This table covers 8 films with (010) faces. Listed are surface energy, net spin moment per atom and work function, calculated at the PBEsol level with GPAW.

```
crystal       crystal structure    film  surface energy (J/m²)  net moment per atom (μB)  work function (eV)
Fe3Co(010)                 Immm   7.9 Å                  2.772                      2.38                 5.0
FeCo(010)                  Cmmm   4.0 Å                  2.566                      2.30                 5.0
Fe3Ni(010)                 Cmmm   3.9 Å                  2.610                      2.26                 4.9
Co4Rh(010)                 Immm   3.5 Å                  2.749                      1.67                 4.7
Co5Ir(010)                 Cmmm  21.0 Å                  3.066                      1.36                 4.8
FeSb2(010)                 Pnnm   9.7 Å                  1.222                      0.43                 4.7
CoCu3Ag(010)               Imm2   3.6 Å                  1.732                      0.37                 4.7
NbVO4(010)                 Pmma   7.8 Å                  0.639                      0.33                 4.1
```

The table shows a tendency for net spin moment per atom to be larger where work function is larger. An exception: Co5Ir(010) has a work function of 4.8 eV against 4.7 eV for Co4Rh(010), so the larger value, but a net spin moment per atom of 1.36 μB against 1.67 μB, which is smaller. Of the crystals, 4 contain iron. Their work function averages 4.9 eV, against 4.6 eV for the remainder.